### Band gaps in crystals that contain tellurium

Here we collect the band gaps of 15 crystals that contain tellurium. The values come from calculations with rev-vdW-DF2, run in Quantum ESPRESSO. A separate relaxation with r2SCAN gave the crystal structures used here. The column for mean atomic mass does not come from the calculations. It is taken from the formula.

| crystal | band gap (eV) | mean atomic mass (u) |
|---|---|---|
| Mg2TeS (Cm) | 2.46 | 52.07 |
| Zn2TeS (Cm) | 1.26 | 72.60 |
| Pb2TeS (Cm) | 0.79 | 143.51 |
| Cd2TeS (Cm) | 0.60 | 96.12 |
| MgZnHgTe3 (Imm2) | 0.60 | 112.18 |
| Mg2ZnCdHg2Te6 (Pmn2_1) | 0.55 | 116.10 |
| Mg2ZnCdHg2Te6 (Pmm2) | 0.55 | 116.10 |
| InTlTe2 (I4/mcm) | 0.55 | 143.60 |
| MgCdHgTe3 (Imm2) | 0.51 | 120.02 |
| LaCuTeS (P2_1/c) | 0.43 | 90.53 |
| Zn2Cd2TeSe3 (Cm) | 0.21 | 90.01 |
| Na2V3TeS6 (P-62m) | 0.00 | 43.23 |
| Hg2TeS (Cm) | 0.00 | 140.21 |
| GaInTe2 (I4/mcm) | 0.00 | 109.94 |
| Au4TeSe5 (I4/m) | 0.00 | 131.03 |

The series Zn2TeS 1.26 eV, Cd2TeS 0.60 eV, Hg2TeS 0.00 eV changes one element down a group. Its band gap goes down at each step. The band gap and the mean atomic mass show no clear relation in this table.